Crystals of two elements: calculated longitudinal speed of sound, mean nearest-neighbour distance and Poisson's ratio

The values below are longitudinal speed of sound, mean nearest-neighbour distance and Poisson's ratio of 12 crystals of two elements, computed with r2SCAN as implemented in the unnamed code. The mean atomic mass is not a calculated result but follows from the formula.

```
crystal               mean atomic mass (u)  longitudinal speed of sound (km/s)  mean nearest-neighbour distance (Å)  Poisson's ratio
TaMo2 (P-3m1)                        124.3                                5.51                                 2.75           0.3231
TaPt5 (C2/m)                         192.7                                4.42                                 2.74           0.3397
TaGa3 (I4/mmm)                        97.5                                5.03                                 2.68           0.2368
FeMo (CsCl type)                      75.9                                5.70                                 2.61           0.3372
BaO (NiAs type)                       76.7                                4.29                                 2.74           0.3241
NiMo3 (Cu3Au type)                    86.6                                5.96                                 2.72           0.3619
InAs (zinc blende)                    94.9                                4.15                                 2.64           0.2852
SiSn7 (P3m1)                         107.4                                3.91                                 2.75           0.2537
Be2C (antifluorite)                   10.0                               14.65                                 1.87           0.0783
GeTe (rock salt)                     100.1                                4.26                                 2.99           0.1625
PdSi (Pnma)                           67.3                                5.82                                 2.43           0.3117
Mg2Ge (antifluorite)                  40.4                                6.25                                 2.76           0.1569
```

Of all entries, Be2C has the highest longitudinal speed of sound, 14.65 km/s, and SiSn7 the lowest, 3.91 km/s. As a tendency, mean atomic mass and longitudinal speed of sound move in opposite directions across these crystals. Compare TaMo2 and InAs: the mean atomic mass is 124.3 u for TaMo2 and 94.9 u for InAs, yet the longitudinal speed of sound of TaMo2, 5.51 km/s, is higher than that of InAs, 4.15 km/s. A further exception is TaPt5, which has a higher mean atomic mass than SiSn7 (192.7 u against 107.4 u) but a higher longitudinal speed of sound (4.42 km/s against 3.91 km/s).